### Computed elastic constant C12, Poisson's ratio and volume per atom for a set of crystals that contain thallium

The table below collects the calculated elastic constant C12, Poisson's ratio and volume per atom of 8 crystals that contain thallium, obtained with PET-MAD-S 1.6 in UPET 0.3.1.

```
crystal,structure,C12 (GPa),Poisson's ratio,volume per atom (Å³)
TlAgGeF6,F-43m,36.7,0.40,16.838
Tl4C3,R-3m,63.0,0.28,19.462
La2MgTlAg4,P4/mmm,50.2,0.44,23.772
HfTl2As2S6,P-3,34.6,0.30,26.080
TlAgSe2,I-42d,43.1,0.39,29.053
KTlCl2,P-3m1,13.4,0.29,32.279
KTlI2,P-3m1,10.5,0.31,44.283
CsTlI2,P-3m1,10.2,0.32,50.252
```

Here the volume per atom and the Poisson's ratio appear to vary independently of each other. Averaged over the 3 crystals that contain silver, the Poisson's ratio comes to 0.41, while the others average 0.30. Of the crystals listed, La2MgTlAg4 has the highest Poisson's ratio, 0.44, and Tl4C3 the lowest, 0.28.